**Volume per atom and density in crystals with the bcc structure**

The table holds calculated volume per atom and density. It covers 8 crystals with the bcc structure. The calculations used PET-OMat-S in UPET.

```
crystal  volume per atom (Å³)  density (g/cm³)
K                      72.873             0.89
Mn                     11.310             8.07
Co                     11.008             8.89
Cu                     11.839             8.91
Mo                     15.789            10.09
Bi                     32.545            10.66
Pd                     15.396            11.48
Ru                     14.297            11.74
```

Sorting by density gives no clear order in the volume per atom. Density follows from two numbers: the mean atomic mass and the volume per atom. Their ratio, in u per Å³, times 1.6605 gives g/cm³. Of all entries, K has the largest volume per atom: 72.873 Å³. At the other end is Co, with 11.008 Å³.